Comparison of minimum direct gaps across crystals that contain bismuth

Calculations with LDA in PySCF were carried out for 12 crystals that contain bismuth, and the resulting minimum direct gaps are tabulated below. Before the values were computed, the structures were relaxed with PBE+D3(BJ). It should be kept in mind that the mean atomic mass depends only on the formula and is not a computed result.

| crystal | structure | mean atomic mass (u) | minimum direct gap (eV) |
|---|---|---|---|
| BiClO | P4/nmm | 87 | 2.70 |
| BiI3 | R-3 | 147 | 2.30 |
| BiI3 | P-31m | 147 | 2.01 |
| BiF5 | I4/m | 51 | 1.82 |
| Bi2SBr2O | P-4m2 | 104 | 1.39 |
| Bi2SI2O | P-4m2 | 120 | 1.37 |
| Bi2S3 | Pnma | 103 | 1.13 |
| Bi2Se3 | Pnma | 131 | 0.74 |
| Bi2Te2S | R3m | 141 | 0.42 |
| BiSbS3 | C2/m | 85 | 0.39 |
| Bi2Te2Se | R3m | 150 | 0.27 |
| Bi2Sb2Te3Se3 | R3m | 128 | 0.18 |

If the crystals are sorted by minimum direct gap, the values of mean atomic mass show no recognisable trend.

The calculations do not decide whether all the crystals can be made, and some of them have not been made at all.